The table below lists the elastic constant C13 and lattice parameter a of 9 crystals of space group P4/nmm that contain tellurium. I calculated all values with PBEsol in the unnamed code.

| crystal | C13 (GPa) | a (Å) |
|---|---|---|
| ThTeO | 71.64 | 4.100 |
| ThInTe | 51.26 | 4.329 |
| ThSbTe | 51.22 | 4.376 |
| ThBiTe | 43.57 | 4.462 |
| La2SbTe3 | 33.86 | 4.422 |
| Na2Ag2TeSe | 26.86 | 4.351 |
| NaAgTe | 24.22 | 4.484 |
| BaCuTe2 | 20.34 | 4.817 |
| KAgTe | 18.64 | 4.720 |

I find the highest elastic constant C13 for ThTeO, 71.64 GPa, and the lowest for KAgTe, 18.64 GPa. On the whole, the lattice parameter a is smaller where the elastic constant C13 is higher, though not in every case.

ThBiTe and Na2Ag2TeSe go against this: with 43.57 GPa against 26.86 GPa, ThBiTe has the higher elastic constant C13, while its lattice parameter a (4.462 Å) is larger than that of Na2Ag2TeSe (4.351 Å). The mean elastic constant C13 is 54.42 GPa for the 4 crystals that contain thorium and 24.78 GPa for all other crystals here.